Calculated mean nearest-neighbour distance, surface energy and work function of films with (100) faces that contain germanium

The table lists the mean nearest-neighbour distance, surface energy and work function of 9 films with (100) faces that contain germanium, calculated with PBEsol in Quantum ESPRESSO.

| crystal | crystal structure | film | mean nearest-neighbour distance (Å) | surface energy (J/m²) | work function (eV) |
|---|---|---|---|---|---|
| SrZnCuGe2(100) | I-4m2 | 4.2 Å | 2.5836 | 0.989 | 3.68 |
| SrFePdGe2(100) | I-4m2 | 4.2 Å | 2.5360 | 1.207 | 3.75 |
| TiSiGe(100) | Fdd2 | 6.1 Å | 2.5088 | 2.083 | 4.08 |
| ZrNiGe2(100) | Pmn2_1 | 3.9 Å | 2.4647 | 1.410 | 4.47 |
| NiPtGe2(100) | Pmn2_1 | 3.6 Å | 2.4579 | 1.171 | 4.96 |
| Pd2SiGe(100) | Pmn2_1 | 7.0 Å | 2.4080 | 1.470 | 4.63 |
| LaNi2Ge2(100) | I4/mmm | 4.2 Å | 2.4069 | 1.399 | 3.97 |
| NiRuGe2(100) | Pmn2_1 | 6.3 Å | 2.3512 | 1.863 | 4.61 |
| CoPdGe2(100) | Pmn2_1 | 5.1 Å | 2.3441 | 1.570 | 4.64 |

NiPtGe2(100) shows the largest work function in the table (4.96 eV), while SrZnCuGe2(100) shows the smallest work function (3.68 eV). A larger mean nearest-neighbour distance tends to go with a smaller work function, although not in every case. One departure from the trend concerns NiPtGe2(100) and NiRuGe2(100). The mean nearest-neighbour distance is 2.4579 Å for NiPtGe2(100) and 2.3512 Å for NiRuGe2(100), while the work function is 4.96 eV and 4.61 eV respectively, so the work function of NiPtGe2(100) is larger. Likewise, ZrNiGe2(100) and LaNi2Ge2(100) do not follow the pattern. With 2.4647 Å, ZrNiGe2(100) has the larger mean nearest-neighbour distance of the two, compared with 2.4069 Å for LaNi2Ge2(100), yet the work function of ZrNiGe2(100) (4.47 eV) is larger than that of LaNi2Ge2(100) (3.97 eV).